Calculated Young's modulus, transverse speed of sound and longitudinal speed of sound of crystals of space group Cm

For 10 crystals of space group Cm, the Young's modulus, transverse speed of sound and longitudinal speed of sound were calculated with MACE-MPA-0 in MACE and are given in the table.

| crystal | Young's modulus (GPa) | transverse speed of sound (km/s) | longitudinal speed of sound (km/s) |
|---|---|---|---|
| B4SbAsP2 | 176.90 | 3.87 | 7.314 |
| ScAlGa4N6 | 215.72 | 4.11 | 7.304 |
| VCoNiRuSi8 | 126.60 | 3.10 | 6.611 |
| TaCrWAsP2 | 263.19 | 3.17 | 5.586 |
| ZnCdSn2O6 | 137.23 | 2.94 | 5.239 |
| Al2Ga3InSb4As2 | 66.95 | 2.31 | 4.202 |
| Lu3AlO6 | 120.23 | 2.48 | 4.189 |
| Cu2GeSe3 | 44.22 | 1.74 | 3.702 |
| Zn3HgSe4 | 53.14 | 1.85 | 3.663 |
| Ge2Sn2TeSe3 | 33.46 | 1.52 | 2.750 |

The highest Young's modulus in the table belongs to TaCrWAsP2 (263.19 GPa), the lowest to Ge2Sn2TeSe3 (33.46 GPa). The tendency is clear but not strict: a higher Young's modulus usually means a higher transverse speed of sound. Compare TaCrWAsP2 with B4SbAsP2: Young's modulus 263.19 GPa against 176.90 GPa, transverse speed of sound 3.17 km/s against 3.87 km/s. The Young's modulus of TaCrWAsP2 is higher, yet its transverse speed of sound is lower. For the 3 crystals that contain selenium, the mean Young's modulus is 43.61 GPa, against 158.12 GPa for the others.